Crystals of space group Pm that contain sulfur: formation energy, mean nearest-neighbour distance, effective electron mass and effective hole mass

Here are 16 crystals of space group Pm that contain sulfur, and for each one we've got the formation energy, mean nearest-neighbour distance, effective electron mass and effective hole mass, computed with PBE using VASP.

| crystal | formation energy (eV/atom) | mean nearest-neighbour distance (Å) | electron mass (mₑ) | hole mass (mₑ) |
|---|---|---|---|---|
| CdHg3Sb4S8Cl4 | -0.3989 | 2.55 | 0.361 | 1.55 |
| ZrSi4Sn3S2O14 | -2.0075 | 1.75 | 0.392 | 1.25 |
| Zr2As3PS12 | -0.5076 | 2.19 | 0.840 | 0.90 |
| Mg3Zn4CdS8 | -0.9987 | 2.39 | 0.203 | 0.56 |
| Pb8Te3Se3S2 | -0.3998 | 2.94 | 0.505 | 0.54 |
| MgZn2CdS4 | -0.9038 | 2.39 | 0.184 | 0.50 |
| Zn7HgS8 | -0.7027 | 2.37 | 0.155 | 0.47 |
| BaZn4Pb7S12 | -0.7000 | 2.54 | 0.299 | 0.37 |
| Zn2Pb2Se3S | -0.4712 | 2.62 | 0.258 | 0.34 |
| Zn2Cd2SeS3 | -0.6567 | 2.44 | 0.122 | 0.34 |
| Zn8Te3Se3S2 | -0.5941 | 2.47 | 0.096 | 0.25 |
| Zn4TeSe2S | -0.6284 | 2.44 | 0.106 | 0.24 |
| Zn7HgSe7S | -0.6341 | 2.47 | 0.080 | 0.24 |
| Zn3CdTe3S | -0.4992 | 2.56 | 0.091 | 0.22 |
| Sb4Te4SeS | -0.1453 | 2.83 | 0.154 | 0.18 |
| ZnCd5Se5S | -0.6210 | 2.59 | 0.063 | 0.17 |

Of all the crystals listed, Sb4Te4SeS comes out with the highest formation energy, -0.1453 eV/atom, while ZrSi4Sn3S2O14 has the lowest, -2.0075 eV/atom. In most cases, a crystal with a larger mean nearest-neighbour distance also has a higher formation energy. BaZn4Pb7S12 and Zr2As3PS12 don't follow the trend. The mean nearest-neighbour distance of BaZn4Pb7S12 is 2.54 Å, that of Zr2As3PS12 2.19 Å, yet BaZn4Pb7S12 has the lower formation energy: -0.7000 eV/atom against -0.5076 eV/atom.